We calculated the lattice parameter a and formation energy of 7 crystals of space group Pmmm that contain selenium with LDA. The calculations were run in SIESTA 5.4.2. The results are in the table. The mean atomic mass is not a calculated result. It follows from the formula.

| crystal | a (Å) | formation energy (eV/atom) | mean atomic mass (u) |
|---|---|---|---|
| Pb8Se7S | 4.281 | -0.607 | 140 |
| Na3InSe2 | 4.040 | -0.642 | 57 |
| Cu2SeI2 | 3.842 | -0.122 | 92 |
| CaCuSeO | 3.805 | -1.162 | 50 |
| InAg3Se2 | 3.691 | 0.323 | 99 |
| InAu3Se2 | 3.686 | 0.495 | 144 |
| Ti2NbVSe8 | 3.429 | -0.827 | 73 |

Pb8Se7S has the largest lattice parameter a in the table, at 4.281 Å. Ti2NbVSe8 has the smallest lattice parameter a, at 3.429 Å. For these crystals, the formation energy does not follow the lattice parameter a in any clear way.